The following values of band gap and density were obtained from PBEsol calculations in VASP for 12 crystals that contain sulfur. The mean atomic masses are obtained from the formulas, not from the calculations.

\begin{tabular}{lrrrr}
\hline
crystal & structure & band gap (eV) & mean atomic mass (u) & density (g/cm³) \\
\hline
CrW2S6O3 & Cmmm & 0.00 & 55 & 4.0 \\
WMoS3O & Amm2 & 0.00 & 65 & 6.8 \\
Li2TaOsS6 & R3 & 0.00 & 58 & 5.6 \\
K6ZnS4 & P6\_3mc & 2.04 & 39 & 2.3 \\
ZnPbS2 & R-3m & 0.00 & 84 & 6.9 \\
MoS2O9 & P-3m1 & 0.00 & 25 & 4.1 \\
Cd4Se3S & Pm-3m & 0.00 & 90 & 6.9 \\
ZnCu2SnSe3S & Cm & 0.00 & 73 & 5.5 \\
Hg2Pb3SeS4 & R3m & 0.00 & 123 & 8.5 \\
TiPbS4 & Cmmm & 0.00 & 64 & 4.7 \\
Cu2P2S7 & C2/m & 0.00 & 38 & 3.1 \\
Hg5SeS4 & Cm & 0.00 & 121 & 7.7 \\
\hline
\end{tabular}

The mean atomic mass broadly follows the density: where the density is higher, the mean atomic mass is mostly higher too. The tendency does not hold for every pair. For MoS2O9, the density is higher than for K6ZnS4 (4.1 g/cm³ and 2.3 g/cm³), but the mean atomic mass is lower (25 u and 39 u). K6ZnS4 is less dense than MoS2O9 despite its heavier atoms. Since density is the mean atomic mass over the volume per atom, this follows from the larger volume per atom of K6ZnS4, 28.093 Å³ against 10.334 Å³. Among the crystals listed, 4 contain selenium. Their mean density is 7.2 g/cm³, compared with 4.7 g/cm³ for the rest. The density is highest for Hg2Pb3SeS4, at 8.5 g/cm³, and lowest for K6ZnS4, at 2.3 g/cm³.